The Drude plasma energy, Young's modulus and bulk modulus of selected crystals of space group P4/mmm, as calculated

What follows is a table of Drude plasma energy, Young's modulus and bulk modulus for 13 crystals of space group P4/mmm, computed with the unnamed code at the PBEsol level.

\begin{tabular}{lrrr}
\hline
crystal & Drude plasma energy (eV) & Young's modulus (GPa) & bulk modulus (GPa) \\
\hline
TiCu & 6.46 & 77.53 & 140.10 \\
InAu2Pd & 6.52 & 85.25 & 155.73 \\
MgZn2Cu & 7.86 & 88.97 & 80.55 \\
NiRuSi4 & 5.10 & 134.59 & 169.78 \\
Ti3Ni2Mo & 4.34 & 135.14 & 172.56 \\
Hf2AlCu & 4.23 & 147.00 & 126.44 \\
TiTa2Mo3 & 7.56 & 155.38 & 222.72 \\
NbPtMo2 & 7.40 & 208.16 & 259.75 \\
TaNbP2 & 7.87 & 219.49 & 192.09 \\
MgNbPt2 & 5.53 & 245.34 & 176.52 \\
TiGaRu2 & 4.99 & 261.13 & 234.33 \\
TiAl2Ru3 & 6.08 & 281.60 & 224.11 \\
TiVB2 & 5.96 & 307.84 & 214.12 \\
\hline
\end{tabular}

- The Drude plasma energy ranges from 4.23 eV for Hf2AlCu up to 7.87 eV for TaNbP2.
- In this table, the Drude plasma energy and the Young's modulus show no clear relation to each other.
- Although the Drude plasma energy of MgZn2Cu is close to that of TaNbP2, at 7.86 eV compared with 7.87 eV, the two crystals have clearly different Young's moduli, 88.97 GPa for MgZn2Cu and 219.49 GPa for TaNbP2.